The band gap and formation energy of crystals that contain chlorine

This table gives calculated band gap and formation energy for 15 crystals that contain chlorine. The method is PBE+D3(BJ), and the program is the unnamed code.

```
crystal      structure  band gap (eV)  formation energy (eV/atom)
TiCl4             C2/c           2.36                      −1.675
NbCl4             C2/m           0.98                      −1.403
Nb2Br3Cl5           P1           0.86                      −1.288
Cd3Br2Cl4          P-1           2.99                      −1.163
ZnCd3Br2Cl6       P3m1           2.87                      −1.154
NbCl5             Immm           0.00                      −0.938
Y2Bi2PCl          P3m1           0.00                      −0.788
ScTaAs2Cl2        P2/m           0.00                      −0.775
AgSbCl4           P3m1           1.32                      −0.647
Ru2Br3Cl3           Pm           0.00                      −0.577
InAuCl4           R-3m           0.00                      −0.521
Sb2AsI2Cl       Pmc2_1           0.41                      −0.416
Hg2AsCl            R3m           0.00                      −0.143
CuCl2         fluorite           0.00                      −0.121
TaWAs2Cl2        P-6m2           0.00                      −0.075
```

The formation energy and the band gap tend to move in opposite directions: a higher formation energy usually comes with a smaller band gap. Compare Sb2AsI2Cl with NbCl5: a higher formation energy for Sb2AsI2Cl (−0.416 eV/atom against −0.938 eV/atom) comes with a larger band gap (0.41 eV against 0.00 eV). The formation energy ranges from −1.675 eV/atom for TiCl4 to −0.075 eV/atom for TaWAs2Cl2. The 4 crystals that contain arsenic have a mean formation energy of −0.352 eV/atom, the others one of −0.934 eV/atom.